The values of effective electron mass and electron affinity shown here for 8 single layers were obtained from calculations with r2SCAN+D3(BJ), run in VASP. The crystal structures used here had been relaxed beforehand with PBE+D3(BJ).

```
crystal	electron mass (mₑ)	electron affinity (eV)
SnS2	0.38	5.18
Bi2Se3	0.13	4.95
Bi2Sb4Te3Se6	0.12	4.56
InSe	0.20	4.25
As2Te3	0.12	4.07
Sb2Te3	0.11	4.05
InTe	0.35	3.73
PbO	0.33	2.13
```

The electron affinity and the effective electron mass vary largely independently of one another across the table. Separating the table into crystals that contain selenium and those that do not gives mean effective electron masses of 0.15 mₑ for the 3 in the first group and 0.26 mₑ for the rest.